Young's modulus and elastic constant C13 of crystals that contain platinum

Below are the Young's modulus and elastic constant C13 of 11 crystals that contain platinum. The calculations used EAM as implemented in LAMMPS.

| crystal | Young's modulus (GPa) | C13 (GPa) |
|---|---|---|
| Fe8Ni3Pt (P-3m1) | 108 | 75.8 |
| Al6CuPt (P4/mmm) | 113 | 75.3 |
| FeNiPt (P3m1) | 131 | 108.9 |
| Ag5Pt3 (R-3m) | 142 | 121.3 |
| FeNiPt2 (P3m1) | 148 | 141.8 |
| Co2Ni2PdPt (P3m1) | 154 | 117.0 |
| Co3Ni3Pt (R3m) | 169 | 117.8 |
| FeCo2Ni4Pt (P4mm) | 172 | 164.4 |
| FeNi5Pt2 (P4/mmm) | 174 | 179.6 |
| FeCoNi5Pt (P4/mmm) | 180 | 162.6 |
| FeNi6Pt (P4/mmm) | 189 | 163.7 |

Of all entries, FeNi5Pt2 has the highest elastic constant C13 (179.6 GPa) and Al6CuPt the lowest elastic constant C13 (75.3 GPa). Compared pair by pair, the crystal whose Young's modulus is higher usually has the higher elastic constant C13 too. Co2Ni2PdPt and Ag5Pt3 go against this tendency. Co2Ni2PdPt has the higher Young's modulus (154 GPa against 142 GPa), yet its elastic constant C13 is lower: 117.0 GPa against 121.3 GPa. Co3Ni3Pt and FeNiPt2 also go against the tendency. With 169 GPa, Co3Ni3Pt has a higher Young's modulus than FeNiPt2 with 148 GPa. Its elastic constant C13 is nevertheless lower: 117.8 GPa against 141.8 GPa. The 7 crystals that contain iron have a mean elastic constant C13 of 142.4 GPa, the others a mean of 107.8 GPa. The Young's modulus hardly separates Co3Ni3Pt (169 GPa) from FeCo2Ni4Pt (172 GPa). Their elastic constants C13, 117.8 GPa and 164.4 GPa, are clearly apart.

Keep in mind that such calculations do not show whether a crystal can be made. Some of the crystals listed exist only on paper.